**Results for crystals of space group P4/mmm: Fermi velocity and density of states near the Fermi level**

Calculations with PBEsol in Quantum ESPRESSO 7.5 gave the Fermi velocity and density of states near the Fermi level of the 16 crystals of space group P4/mmm listed here. Structural relaxation had been done earlier with PBE, and those structures were used as input.

<table>
<tr><th>crystal</th><th>mean Fermi velocity (×10⁵ m/s)</th><th>DOS within 0.2 eV of the Fermi level (states/eV per atom)</th></tr>
<tr><td>Co2NiIr</td><td>2.6</td><td>1.488</td></tr>
<tr><td>TaCo2Ru</td><td>3.2</td><td>1.052</td></tr>
<tr><td>NiRu</td><td>3.5</td><td>1.412</td></tr>
<tr><td>CoPt</td><td>3.7</td><td>1.165</td></tr>
<tr><td>MnAl2Co</td><td>4.0</td><td>0.442</td></tr>
<tr><td>CoPdSi2</td><td>4.1</td><td>0.705</td></tr>
<tr><td>Al2NiRh</td><td>4.5</td><td>0.442</td></tr>
<tr><td>Al2RhIr</td><td>4.5</td><td>0.275</td></tr>
<tr><td>V2CN</td><td>4.5</td><td>0.668</td></tr>
<tr><td>Fe2PdPt</td><td>4.6</td><td>0.669</td></tr>
<tr><td>CuW</td><td>4.8</td><td>0.798</td></tr>
<tr><td>NaInO</td><td>5.2</td><td>0.222</td></tr>
<tr><td>HfCrN2</td><td>5.7</td><td>0.352</td></tr>
<tr><td>NaInS</td><td>6.2</td><td>0.327</td></tr>
<tr><td>NaInSe</td><td>6.4</td><td>0.338</td></tr>
<tr><td>ZrHfCN</td><td>8.5</td><td>0.238</td></tr>
</table>

As a tendency, the density of states near the Fermi level was lower for crystals with a higher Fermi velocity. CuW and MnAl2Co did not follow this tendency. CuW had the higher Fermi velocity of the two (4.8 ×10⁵ m/s against 4.0 ×10⁵ m/s), but its density of states near the Fermi level of 0.798 states/eV per atom was higher than the 0.442 states/eV per atom of MnAl2Co.

The calculated Fermi velocity was highest for ZrHfCN (8.5 ×10⁵ m/s) and lowest for Co2NiIr (2.6 ×10⁵ m/s). For NaInO 5.2 ×10⁵ m/s, NaInS 6.2 ×10⁵ m/s, NaInSe 6.4 ×10⁵ m/s, in which one element moved down its group, the Fermi velocity went up at every step. Averaged over the 3 crystals that contain nitrogen, the Fermi velocity was 6.2 ×10⁵ m/s. For the remaining crystals the mean was 4.4 ×10⁵ m/s.